Table of films with (11-20) faces with surface energy and mean nearest-neighbour distance

18 films with (11-20) faces, each with its surface energy and mean nearest-neighbour distance. The numbers come from my PET-OMAD-S calculations in UPET.

```
crystal,crystal structure,film,surface energy (J/m²),mean nearest-neighbour distance (Å)
AlN(11-20),wurtzite,6.3 Å,2.34,1.824
Hg2AsI(11-20),R3m,8.9 Å,0.08,2.593
AlGa2As2P(11-20),P3m1,7.9 Å,0.74,2.385
ScTiCN(11-20),R3m,4.7 Å,3.22,2.050
In3Sb2P(11-20),P3m1,8.9 Å,0.41,2.676
ZnCdSe2(11-20),P3m1,8.4 Å,0.28,2.450
Si3C(11-20),R3m,8.3 Å,0.99,1.993
SrSi2(11-20),CdI2 type,5.9 Å,0.69,2.689
MgTe(11-20),wurtzite,6.8 Å,0.34,2.734
SnTeSe(11-20),P3m1,8.3 Å,0.35,2.703
NaLiCl2(11-20),R-3m,11.3 Å,0.32,2.497
ZrCu2WO6(11-20),R-3,5.2 Å,0.55,1.855
CdSe(11-20),wurtzite,10.8 Å,0.30,2.594
Mg2CdHgTe4(11-20),P3m1,6.9 Å,0.27,2.749
AlB2(11-20),P6/mmm,12.0 Å,2.12,1.924
Al3BAs4(11-20),R3m,7.7 Å,0.63,2.293
Al2In3P5(11-20),R3m,8.2 Å,0.77,2.413
Al4SbP3(11-20),R3m,8.0 Å,0.78,2.377
```

The surface energy is highest for ScTiCN(11-20), with 3.22 J/m², and lowest for Hg2AsI(11-20), with 0.08 J/m². A larger mean nearest-neighbour distance tends to go with a lower surface energy, though not in every case.

SrSi2(11-20) and ZnCdSe2(11-20) go against this. SrSi2(11-20) has the larger mean nearest-neighbour distance (2.689 Å against 2.450 Å), yet its surface energy is higher: 0.69 J/m² against 0.28 J/m². The mean nearest-neighbour distance hardly differs between AlN(11-20) (1.824 Å) and ZrCu2WO6(11-20) (1.855 Å). The surface energy does: 2.34 J/m² against 0.55 J/m².